# Net spin moments per atom of crystals of space group P-3m1 that contain selenium

Here are the calculated net spin moments per atom of 9 crystals of space group P-3m1 that contain selenium. Method: PBE, run in CP2K 2026.2. Before the calculations, the structures were relaxed with PBE+D3(BJ). The mean atomic mass was not computed. It is taken from each formula.

```
crystal	mean atomic mass (u)	net moment per atom (μB)
VTeSe	86	0.297
LiV3Se6	63	0.081
Ti2VSnSe8	75	0.091
VPt3Se8	106	0.142
VSnSe4	81	0.188
VSn3Se4S4	71	0.089
HfVSe4	91	0.183
V2Se3S	62	0.290
V3Se2S4	49	0.190
```

Of all crystals here, VTeSe has the largest net spin moment per atom (0.297 μB) and LiV3Se6 the smallest net spin moment per atom (0.081 μB). The net spin moment per atom and the mean atomic mass show no clear relation in this table. Crystals that contain tin (3 of them) average 0.123 μB in net spin moment per atom, the rest 0.197 μB.